The table lists the volume per atom and formation energy of 17 crystals that contain sulfur, calculated at the PBE+D3(BJ) level with GPAW 26.7.0.

| crystal | structure | volume per atom (Å³) | formation energy (eV/atom) |
|---|---|---|---|
| WMoSeS3 | P3m1 | 17.896 | -0.902 |
| W3MoSeS7 | P3m1 | 17.647 | -0.932 |
| TiPtTe3S | Pm | 23.129 | -0.635 |
| Nb3MoS8 | P-6m2 | 18.371 | -1.129 |
| Ge2SeS3 | P3m1 | 20.034 | -0.309 |
| Hf4Te3S5 | Pm | 24.653 | -1.359 |
| Se3S5 | Cm | 21.225 | 0.136 |
| Hf3ReS8 | P-6m2 | 20.363 | -1.191 |
| Se2S7 | P1 | 23.392 | -0.055 |
| TaSeS | P-3m1 | 19.730 | -1.001 |
| Sn2Te2SeS | P3m1 | 26.855 | -0.238 |
| ReSeS | P-6m2 | 17.725 | -0.248 |
| Bi4Se3S3 | C2/m | 26.917 | -0.434 |
| NbSnS4 | C2/m | 20.962 | -0.779 |
| ReMoS4 | P-3m1 | 16.970 | -0.707 |
| V2TeSeS2 | P3m1 | 18.918 | -0.728 |
| ZrHfSe2S2 | P-3m1 | 22.911 | -1.520 |

The volume per atom and the formation energy do not appear to be correlated in any systematic way for these crystals. For the 3 entries that contain hafnium, the mean formation energy amounts to -1.357 eV/atom, as against -0.569 eV/atom for the rest.

Calculations of this sort leave open whether all the crystals can be produced, as some of them have not been realised beyond theory.